**Results for crystals that contain bismuth: mean nearest-neighbour distance, formation energy and minimum direct gap**

My calculations with r2SCAN in GPAW 26.7.0 gave the mean nearest-neighbour distance, formation energy and minimum direct gap of the 10 crystals that contain bismuth shown in the table. Unlike the other columns, the mean atomic mass comes from the formula and not from the calculations.

| crystal | structure | mean atomic mass (u) | mean nearest-neighbour distance (Å) | formation energy (eV/atom) | minimum direct gap (eV) |
|---|---|---|---|---|---|
| NaBiF4 | R-3m | 51 | 2.3391 | -2.67 | 5.0 |
| RbK2BiCl6 | Fm-3m | 59 | 3.0029 | -1.73 | 4.4 |
| Cs3BiBr6 | Fm-3m | 109 | 3.2136 | -1.67 | 3.8 |
| Bi2O3 | P-42_1c | 93 | 2.1077 | -1.27 | 2.1 |
| BiSbSeO2 | Cmmm | 88 | 2.4356 | -0.96 | 1.3 |
| NaLi2Bi | Heusler | 61 | 3.0202 | -0.60 | 1.1 |
| Cs3Bi | Fm-3m | 152 | 4.0602 | -0.50 | 1.2 |
| ZnBiAsSe | R3m | 107 | 2.5462 | -0.33 | 0.5 |
| TiCoBi | half-Heusler | 105 | 2.5919 | -0.30 | 1.8 |
| CuBiNF | P3m1 | 76 | 2.0336 | -0.25 | 0.8 |

At the top of the range for minimum direct gap is NaBiF4 with 5.0 eV, and at the bottom is ZnBiAsSe with 0.5 eV. When I compared the minimum direct gap with the formation energy, a larger minimum direct gap was most of the time linked to a lower formation energy. For TiCoBi and NaLi2Bi, the relation is reversed. The minimum direct gap of TiCoBi is larger (1.8 eV against 1.1 eV), but its formation energy is higher (-0.30 eV/atom against -0.60 eV/atom).